For 16 crystals of space group P3, the density, lattice parameter a and band gap were calculated with Quantum ESPRESSO at the PBEsol level and are given in the table.

```
crystal      density (g/cm³)  a (Å)  band gap (eV)
Ta2WN3                14.740  5.149           0.00
Ta2MoN3               12.564  5.149           0.00
Ta2NbN3               12.266  5.184           0.00
Ta4NbVN6              12.118  5.140           0.00
Ta2VN3                11.911  5.088           0.00
Ta2Nb3VN6              9.871  5.142           0.00
TaNbVN3                9.591  5.088           0.00
MgZn4CdO6              5.501  5.715           0.86
Sc2AlGa3PN5            4.464  5.869           2.30
Al5GaAsPN4             3.700  5.879           0.55
Na4TeSeO6              3.693  5.665           3.46
HfTi2GeO8              2.690  5.910           3.60
Ti2GeSnO8              2.506  5.729           3.66
Si3GeO8                2.430  5.067           4.70
Na3S2O                 2.158  7.285           1.05
Na6S5O                 2.024  7.490           0.89
```

There is a tendency for the density to be lower in crystals whose band gap is larger. One exception is HfTi2GeO8. Its band gap is larger than that of Na6S5O (3.60 eV against 0.89 eV), but its density, 2.690 g/cm³, is higher than that of Na6S5O, 2.024 g/cm³.

Na4TeSeO6 and Na3S2O form another exception. Although Na4TeSeO6 has a larger band gap than Na3S2O (3.46 eV and 1.05 eV), the density of Na4TeSeO6 (3.693 g/cm³) is higher than that of Na3S2O (2.158 g/cm³). Ta2WN3 has the highest density (14.740 g/cm³) and Na6S5O the lowest (2.024 g/cm³). Whether all of these crystals can actually be made is not shown by such calculations. Several exist only on paper.